### Results for crystals of space group P-62m that contain ruthenium: elastic constant C12, lattice parameter c and elastic constant C44

For 6 crystals of space group P-62m that contain ruthenium, the elastic constant C12, lattice parameter c and elastic constant C44 were calculated with PET-MAD-S 1.6 in UPET 0.3.1. The results are given below.

| crystal | C12 (GPa) | c (Å) | C44 (GPa) |
|---|---|---|---|
| TiRuC | 214.25 | 3.14 | 141.01 |
| ScRuB | 149.79 | 3.22 | 115.06 |
| HfRuC | 161.17 | 3.27 | 134.78 |
| LuRuB | 184.09 | 3.29 | 103.30 |
| Zr3VRu3Si2 | 89.58 | 3.82 | 92.97 |
| ZrVRu | 145.04 | 4.25 | 30.54 |

At 4.25 Å, the lattice parameter c of ZrVRu is the largest in the set. The lattice parameter c of TiRuC, 3.14 Å, is the smallest. As a rule, the lattice parameter c falls as the elastic constant C44 rises, although individual crystals deviate. The tendency does not hold for HfRuC and ScRuB. Although HfRuC has a higher elastic constant C44 (134.78 GPa against 115.06 GPa), its lattice parameter c is larger (3.27 Å against 3.22 Å).